# Table of formation energy and volume per atom for crystals of space group C222

This table holds calculated formation energy and volume per atom for 20 crystals of space group C222. I ran the calculations in MACE 0.3.16 at the MACE-MPA-0 level. I did not calculate the mean atomic mass. It follows directly from the formula of each crystal.

| crystal | formation energy (eV/atom) | mean atomic mass (u) | volume per atom (Å³) |
|---|---|---|---|
| CuAg3Au8 | 0.120 | 164 | 20.31 |
| AgAuSn8 | −0.023 | 125 | 26.32 |
| CuAuSn8 | −0.023 | 121 | 25.43 |
| In8CuAu | −0.054 | 118 | 24.79 |
| Hf2CoPt3Si4 | −0.783 | 111 | 15.13 |
| Ta4W4SiCN4 | −0.295 | 111 | 12.30 |
| In8CuAg3 | −0.021 | 109 | 22.53 |
| Sr2TiTaNi2As4 | −0.764 | 82 | 20.95 |
| ScHfV2Al4Sb4 | −0.102 | 77 | 19.39 |
| Ta4Al11Pt | −0.382 | 76 | 15.43 |
| Zr2Ni2PtRuSi4 | −0.830 | 71 | 14.79 |
| Zr2HfTiO8 | −3.471 | 45 | 14.01 |
| ZrGe2SnO8 | −2.111 | 40 | 12.82 |
| Ti2NbAl6 | −0.234 | 39 | 16.89 |
| Ti8CN3 | −1.156 | 36 | 12.96 |
| Si2GeS6 | −0.301 | 36 | 28.84 |
| ZrTi2O6 | −3.190 | 31 | 22.01 |
| Si4GeSnO12 | −2.502 | 28 | 15.65 |
| Ti2CO6 | −2.443 | 23 | 15.19 |
| AlSi2O6 | −2.735 | 20 | 15.26 |

As a rule, the mean atomic mass and the formation energy rise together in this table, though not in every case. The tendency does not hold for Hf2CoPt3Si4 and Ti2NbAl6. The mean atomic mass of Hf2CoPt3Si4 is higher (111 u against 39 u), but its formation energy (−0.783 eV/atom) is lower than that of Ti2NbAl6 (−0.234 eV/atom). Averaged over the 6 crystals that contain oxygen, the formation energy is −2.742 eV/atom. For the rest it is −0.346 eV/atom. In this table the highest formation energy belongs to CuAg3Au8, with 0.120 eV/atom, and the lowest formation energy to Zr2HfTiO8, with −3.471 eV/atom.